We calculated the Fermi velocity, lattice parameter a and shear modulus of 11 crystals with the rock-salt structure. The method was optB88-vdW, and the program was CP2K.

| crystal | mean Fermi velocity (×10⁵ m/s) | a (Å) | shear modulus (GPa) |
|---|---|---|---|
| VC | 4.5 | 4.17 | 211 |
| TiB | 5.7 | 4.54 | 82 |
| TaAs | 6.1 | 5.28 | 47 |
| AlP | 6.2 | 5.09 | 51 |
| TaSi | 6.5 | 5.16 | 73 |
| HfB | 6.6 | 4.83 | 91 |
| NbC | 7.8 | 4.51 | 196 |
| YS | 9.1 | 5.51 | 46 |
| PdTe | 9.1 | 5.67 | 24 |
| LuS | 9.6 | 5.36 | 48 |
| ZrN | 10.1 | 4.61 | 146 |

Of all crystals here, VC has the highest shear modulus. Its value is 211 GPa. The lowest shear modulus belongs to PdTe, with 24 GPa. Crystals with a larger lattice parameter a mostly have a lower shear modulus. There are exceptions. Among the departures from this tendency is TaSi. Its lattice parameter a of 5.16 Å exceeds the 5.09 Å of AlP, whereas its shear modulus (73 GPa) is higher than the 51 GPa found for AlP. Compare TiB with NbC. Their lattice parameter a is close, 4.54 Å and 4.51 Å. But the shear modulus is 82 GPa for TiB and 196 GPa for NbC.